**Calculated mean nearest-neighbour distance, elastic constant C44 and elastic constant C11 of crystals that contain nitrogen**

Below are the mean nearest-neighbour distance, elastic constant C44 and elastic constant C11 of 6 crystals that contain nitrogen. All values come from calculations with PBEsol in VASP.

| crystal | structure | mean nearest-neighbour distance (Å) | C44 (GPa) | C11 (GPa) |
|---|---|---|---|---|
| Ti2N2O | I4/mmm | 1.88 | 27.98 | 220 |
| Zr3CN | R-3 | 2.27 | 105.43 | 324 |
| Lu3GaN4 | Pm-3m | 2.31 | 133.78 | 384 |
| Ga2InN3 | I4/mmm | 2.08 | 144.56 | 394 |
| ScAl2GaN4 | P4mm | 2.01 | 213.23 | 486 |
| Hf3CN2 | P6_322 | 2.27 | 139.47 | 526 |

Where the elastic constant C11 is higher, the elastic constant C44 is usually higher too. The tendency does not hold for Hf3CN2 and Ga2InN3. Of the two, Hf3CN2 has the higher elastic constant C11 (526 GPa against 394 GPa), while its elastic constant C44 is lower: 139.47 GPa against 144.56 GPa. The highest elastic constant C44 in the table belongs to ScAl2GaN4 (213.23 GPa), the lowest to Ti2N2O (27.98 GPa).